Below are work function and density of states near the Fermi level of 10 films that contain germanium, all computed with PBEsol using VASP 6.6.1.

| crystal | crystal structure | film | work function (eV) | DOS within 0.2 eV of the Fermi level (states/eV per atom) |
|---|---|---|---|---|
| CaNi2Ge2(100) | I4/mmm | 8.1 Å | 4.15 | 0.579 |
| HfNiSiGe(100) | Pmn2_1 | 7.8 Å | 4.24 | 0.446 |
| NiPdSiGe(010) | Pmc2_1 | 11.9 Å | 4.34 | 0.444 |
| Pt4Si2GePb(100) | – | 7 Å, Pb at the surface | 4.42 | 0.411 |
| PtGe4(101) | P4/nbm | 5.7 Å | 4.56 | 0.401 |
| Si2Ge2SnC(010) | Imm2 | 3.8 Å | 4.56 | 0.412 |
| W3Si5Ge(010) | Cm | 4.6 Å | 4.59 | 0.473 |
| Ni4SiGe(010) | Pmn2_1 | 15.0 Å | 4.70 | 0.580 |
| Ge2As3P5(11-20) | – | 9 Å, Ge at the surface | 4.80 | 0.539 |
| WSiGe(001) | C2/m | 18.1 Å | 4.90 | 0.363 |

With 4.90 eV, WSiGe(001) tops the table in work function. At the bottom is CaNi2Ge2(100), with 4.15 eV. In this set, the density of states near the Fermi level does not follow the work function in any clear way. For the 4 entries that contain nickel, the mean work function comes to 4.36 eV, compared with 4.64 eV for the rest.